Calculated densities of states near the Fermi level for crystals that contain oxygen

We calculate the densities of states near the Fermi level of 7 crystals that contain oxygen with vdW-DF2, running SIESTA 5.4.2, and collect the results in this table. A prior relaxation with PBE provides the crystal structures for these calculations. The mean atomic mass column needs only the formula of each crystal, not a calculation.

| crystal | DOS within 0.2 eV of the Fermi level (states/eV per atom) | mean atomic mass (u) |
|---|---|---|
| KScNb2O6 (P4/mmm) | 0.536 | 37 |
| YTiO3 (R-3c) | 0.351 | 37 |
| La2SnO4 (I4/mmm) | 0.368 | 66 |
| MgCu3O4 (P-43m) | 1.091 | 35 |
| KLaNb2O6 (P4/mmm) | 0.309 | 46 |
| YTiO3 (cubic perovskite) | 0.409 | 37 |
| YTiO3 (P6_3/mmc) | 0.531 | 37 |

KLaNb2O6 shows the lowest density of states near the Fermi level (0.309 states/eV per atom), while MgCu3O4 shows the highest (1.091 states/eV per atom). As a rule, though not without exceptions, the density of states near the Fermi level is lower where the mean atomic mass is higher. La2SnO4 and YTiO3 (R-3c) run against this tendency: La2SnO4 has the higher mean atomic mass (66 u against 37 u), yet its density of states near the Fermi level is higher (0.368 states/eV per atom against 0.351 states/eV per atom).